### Density of states near the Fermi level and net spin moment per atom across crystals that contain nickel

The table below covers 10 crystals that contain nickel. The density of states near the Fermi level and net spin moment per atom in it were calculated with WC, using FLEUR MaX-R8.1. Before these calculations, the crystal structures had already been relaxed with PBE. The mean atomic mass column is just worked out from the formula of each crystal.

```
crystal             DOS within 0.2 eV of the Fermi level (states/eV per atom)  net moment per atom (μB)  mean atomic mass (u)
MnNi (P4/mmm)                                                            0.71                      2.19                 56.82
FeNi3 (Cu3Au type)                                                       0.76                      1.19                 57.98
FeNi (P4/nmm)                                                            0.92                      1.54                 57.27
MnCoNi3Pt3 (P-4m2)                                                       1.07                      1.12                109.40
Co2NiPdPt2 (C2/m)                                                        1.10                      0.93                112.19
Mn2CoNi (Pmm2)                                                           1.45                      0.00                 56.88
Mn2CoNi (P2/m)                                                           1.54                      1.52                 56.88
NiRu (P3m1)                                                              1.56                      0.00                 79.88
Ni7Pt (Fm-3m)                                                            1.64                      0.61                 75.74
MnNi (R-3m)                                                              1.75                      0.00                 56.82
```

So two crystals can match in net spin moment per atom and still differ in density of states near the Fermi level: FeNi and Mn2CoNi (P2/m) have 1.54 μB and 1.52 μB, but 0.92 states/eV per atom and 1.54 states/eV per atom. A crystal with a larger net spin moment per atom here usually has a lower density of states near the Fermi level, though it isn't a strict rule. If you compare Mn2CoNi (P2/m) with MnCoNi3Pt3, it goes against the trend. Mn2CoNi (P2/m) has the larger net spin moment per atom (1.52 μB against 1.12 μB), and still its density of states near the Fermi level (1.54 states/eV per atom) is higher than that of MnCoNi3Pt3 (1.07 states/eV per atom).